The following table gives calculated values of minimum optical phonon frequency and mean nearest-neighbour distance for 11 crystals of space group P-3m1. The calculations were carried out in SevenNet 0.13.0 at the SevenNet-0 level.

| crystal | min. optical phonon at Γ (cm⁻¹) | mean nearest-neighbour distance (Å) |
|---|---|---|
| LaLuSc2O6 | 66 | 2.123 |
| NbAl4C4 | 60 | 2.028 |
| ZrGe3Sn2O9 | −319 | 2.086 |
| Ag3Bi2SbS6 | −93 | 2.805 |
| Ag3Br2Cl | −29 | 2.878 |
| Sn3Te2S | −55 | 3.074 |
| KLiNb2Se4 | 33 | 2.723 |
| NiRu2 | 53 | 2.610 |
| Ag3HBr2 | −487 | 2.605 |
| VMnAs2 | 109 | 2.517 |
| Nd2TeS2 | 61 | 2.912 |

Sorting the crystals by minimum optical phonon frequency does not bring their mean nearest-neighbour distance into any recognizable order. The 3 crystals that contain silver have a mean minimum optical phonon frequency of −203 cm⁻¹, while the remaining crystals average 1 cm⁻¹.

As recorded in the phonon table that follows, imaginary frequencies are written as negative values. Whenever one appears, the structure cannot be regarded as stable in its present form.